Computed distance to the site's neighbours, change in volume per atom, substitution energy and density of states near the Fermi level of selected fluorine-doped crystals

The distance to the site's neighbours, change in volume per atom, substitution energy and density of states near the Fermi level of 7 fluorine-doped crystals were calculated with HSE06, using the unnamed plane-wave code, and are collected in the table.

```
crystal  crystal structure                     defect  mean distance to neighbours (Å)  change in volume (%)  substitution energy (eV)  DOS within 0.4 eV of the Fermi level (states/eV per atom)
Ba2IrO4             I4/mmm  F-doped, cell of 35 atoms                           2.2243                   1.0                    -2.134                                                       0.32
La2BiO2             I4/mmm  F-doped, cell of 25 atoms                           2.5007                  -1.0                    -0.585                                                       0.11
Nb4O5             P4_2/nmc  F-doped, cell of 36 atoms                           2.2945                   0.8                    -0.223                                                       0.14
Ti2AlN            P6_3/mmc  F-doped, cell of 32 atoms                           2.2192                   0.7                     1.436                                                       0.34
Ti2N              I4_1/amd  F-doped, cell of 30 atoms                           2.1445                   0.5                     1.563                                                       0.36
NbO                  Pm-3m  F-doped, cell of 24 atoms                           2.2134                   1.1                     1.990                                                       0.34
Ti2O             CdI2 type  F-doped, cell of 27 atoms                           2.2188                   0.9                     2.307                                                       0.29
```

For the majority of entries, a larger distance to the site's neighbours is accompanied by a lower substitution energy. F-doped Ti2O and F-doped Ti2N depart from this tendency. F-doped Ti2O has the larger distance to the site's neighbours (2.2188 Å against 2.1445 Å), yet its substitution energy (2.307 eV) is higher than that of F-doped Ti2N (1.563 eV). F-doped Ba2IrO4 and F-doped Ti2AlN have nearly the same distance to the site's neighbours (2.2243 Å and 2.2192 Å), but their substitution energy differs clearly: -2.134 eV against 1.436 eV. With 2.307 eV, F-doped Ti2O shows the highest substitution energy of the crystals listed, whereas F-doped Ba2IrO4 shows the lowest substitution energy, -2.134 eV.

All defects are taken as neutral. Their energies are given for atoms exchanged with the pure elements.